The following table gathers calculated volume per atom and density for 15 elemental crystals. The calculations were performed in GPAW at the BLYP+D3(BJ) level.

```
crystal,structure,volume per atom (Å³),density (g/cm³)
W,bcc,15.7,19.49
Au,fcc,17.8,18.36
Hf,hcp,21.4,13.88
Zr,hcp,21.8,6.96
V,bcc,12.3,6.86
Ge,I4_1/amd,19.2,6.29
Sn,diamond,35.5,5.55
Ti,bcc,15.3,5.21
Ti,P6/mmm,15.3,5.20
Ge,diamond,23.5,5.13
Ti,hcp,15.6,5.11
C,P6_3/mmc,5.7,3.51
Al,fcc,15.5,2.90
Mg,hcp,20.5,1.97
Ca,bcc,37.2,1.79
```

Within this table, the density and the volume per atom show no clear relation to one another. Dividing the mean atomic mass, in u, by the volume per atom, in Å³, and multiplying by 1.6605 gives the density in g/cm³.